**Table of calculated surface energy and mean nearest-neighbour distance: films that contain tin**

For 12 films that contain tin, the surface energy and mean nearest-neighbour distance were calculated with MACE-MPA-0 using MACE, and the results are given in the table.

```
crystal             crystal structure    film  surface energy (J/m²)  mean nearest-neighbour distance (Å)
SrSnP(100)                     P4/nmm   6.5 Å                    0.7                                2.644
Mn3Sn(0001)                  P6_3/mmc   4.3 Å                    1.1                                2.654
TiSnO4(100)                    Pmn2_1   6.2 Å                    1.2                                1.897
Ni3Sn2(100)                      Pnma  14.1 Å                    1.3                                2.552
Si2GeSnC2(11-20)                 P3m1   5.2 Å                    0.9                                1.959
InSn(110)                      P4/mmm   4.7 Å                    0.3                                3.269
AuSn4(001)                       Ccce   6.6 Å                    0.4                                2.775
LiCuSn2(11-20)                  P-3m1   8.5 Å                    0.6                                2.648
FeRu2Sn(110)                  Heusler   8.7 Å                    1.6                                2.640
SnPb(11-20)                      R-3m   8.5 Å                    0.3                                3.258
Ge3Sn2Te4Se(11-20)                R3m   6.4 Å                    0.3                                2.738
Ba2SnO4(001)                   I4/mmm  20.2 Å                    0.5                                2.279
```

In most cases, the surface energy is lower where the mean nearest-neighbour distance is larger. An exception to this tendency is provided by Mn3Sn(0001) and Ba2SnO4(001): Mn3Sn(0001) has the larger mean nearest-neighbour distance of the two (2.654 Å against 2.279 Å), yet its surface energy (1.1 J/m²) is higher than that of Ba2SnO4(001) (0.5 J/m²). The mean nearest-neighbour distance is largest for InSn(110) (3.269 Å) and smallest for TiSnO4(100) (1.897 Å).